# Point defects in crystals that contain molybdenum, substitution energy and change in volume per atom

This entry collects substitution energy and change in volume per atom of 6 point defects in crystals that contain molybdenum. We calculated everything with PET-OMat-S+D3(BJ), using UPET.

| crystal | crystal structure | defect | substitution energy (eV) | change in volume (%) |
|---|---|---|---|---|
| WMoSe4 | P-6m2 | Sb-doped, cell of 24 atoms | 4.20 | 3.16 |
| WMoSe3S | P3m1 | Sb-doped, cell of 36 atoms | 4.38 | 2.21 |
| WMo3Se4S4 | P3m1 | Sb-doped, cell of 36 atoms | 4.69 | 1.97 |
| Mo4Se7S | P3m1 | Al-doped, cell of 36 atoms | 2.35 | 0.62 |
| Rb2AgMoCl6 | Fm-3m | S-doped, cell of 30 atoms | 1.52 | -0.46 |
| WMo2Se3S3 | Cm | As-doped, cell of 27 atoms | 1.01 | -0.59 |

Of all crystals in the table, Sb-doped WMo3Se4S4 has the highest substitution energy (4.69 eV) and As-doped WMo2Se3S3 the lowest substitution energy (1.01 eV). On the whole, crystals with a larger change in volume per atom also have a higher substitution energy, though not every pair follows this. Sb-doped WMoSe4 and Sb-doped WMo3Se4S4 don't fit this. The change in volume per atom of Sb-doped WMoSe4 is larger (3.16 % vs. 1.97 %), but its substitution energy of 4.20 eV is lower than the 4.69 eV of Sb-doped WMo3Se4S4.